The table below gives the elastic constant C11 and Poisson's ratio of 12 crystals of space group I4_1/amd, calculated with r2SCAN in the unnamed plane-wave code.

```
crystal  C11 (GPa)  Poisson's ratio
WPbO4          116             0.39
TaGaO4         461             0.35
ThGeO4         294             0.35
SrWO4          133             0.35
ThSiO4         316             0.35
CaWO4          157             0.34
TaAlO4         509             0.33
TaBO4          600             0.26
WB             600             0.25
HfTiC2         508             0.20
HfNbC2         614             0.20
MnB            467             0.18
```

The elastic constants C11 and Poisson's ratios broadly run in opposite directions: crystals with a higher elastic constant C11 mostly show a lower Poisson's ratio. The tendency does not hold for TaBO4 and MnB. Here the crystal with the higher elastic constant C11, TaBO4 (600 GPa against 467 GPa), has the higher Poisson's ratio (0.26 against 0.18).